**Crystals that contain tungsten: density, volume per atom and formation energy**

We calculated the density, volume per atom and formation energy of 11 crystals that contain tungsten with rev-vdW-DF2, using VASP 6.6.1, and collected the results in the table below. We list the mean atomic mass for reference. It is taken from the formula rather than computed.

```json
[
  {"crystal": "ZrWTe4 (P2/m)", "mean atomic mass (u)": 130.91, "density (g/cm³)": 8.1, "volume per atom (Å³)": 26.99, "formation energy (eV/atom)": -0.343},
  {"crystal": "WMo3Te6S2 (Pm)", "mean atomic mass (u)": 108.45, "density (g/cm³)": 7.6, "volume per atom (Å³)": 23.61, "formation energy (eV/atom)": -0.381},
  {"crystal": "HfW2MoSe8 (P1)", "mean atomic mass (u)": 106.16, "density (g/cm³)": 8.3, "volume per atom (Å³)": 21.15, "formation energy (eV/atom)": -0.668},
  {"crystal": "ReWSe4 (P2_1/m)", "mean atomic mass (u)": 114.32, "density (g/cm³)": 9.0, "volume per atom (Å³)": 21.08, "formation energy (eV/atom)": -0.364},
  {"crystal": "VW2MoSe8 (P2/m)", "mean atomic mass (u)": 95.53, "density (g/cm³)": 7.8, "volume per atom (Å³)": 20.33, "formation energy (eV/atom)": -0.450},
  {"crystal": "NbW3Se6S2 (P3m1)", "mean atomic mass (u)": 98.53, "density (g/cm³)": 8.1, "volume per atom (Å³)": 20.16, "formation energy (eV/atom)": -0.714},
  {"crystal": "ZrWS4 (P-6m2)", "mean atomic mass (u)": 67.22, "density (g/cm³)": 5.6, "volume per atom (Å³)": 19.91, "formation energy (eV/atom)": -1.153},
  {"crystal": "W4TeSe3S4 (Pm)", "mean atomic mass (u)": 102.34, "density (g/cm³)": 8.6, "volume per atom (Å³)": 19.86, "formation energy (eV/atom)": -0.676},
  {"crystal": "PtW3Se3S5 (P3m1)", "mean atomic mass (u)": 95.32, "density (g/cm³)": 8.3, "volume per atom (Å³)": 19.13, "formation energy (eV/atom)": -0.571},
  {"crystal": "W3MoSeS7 (P3m1)", "mean atomic mass (u)": 79.24, "density (g/cm³)": 7.2, "volume per atom (Å³)": 18.25, "formation energy (eV/atom)": -0.930},
  {"crystal": "VWMo2O8 (Pmm2)", "mean atomic mass (u)": 46.22, "density (g/cm³)": 6.8, "volume per atom (Å³)": 11.25, "formation energy (eV/atom)": -2.137}
]
```

For the formation energy, the range runs from -2.137 eV/atom for VWMo2O8 up to -0.343 eV/atom for ZrWTe4. As a rule of thumb for this table, the higher the formation energy, the higher the mean atomic mass, although the trend is not strict. One exception is VW2MoSe8 compared with HfW2MoSe8: VW2MoSe8 has the higher formation energy of the two (-0.450 eV/atom against -0.668 eV/atom), yet its mean atomic mass is lower (95.53 u against 106.16 u).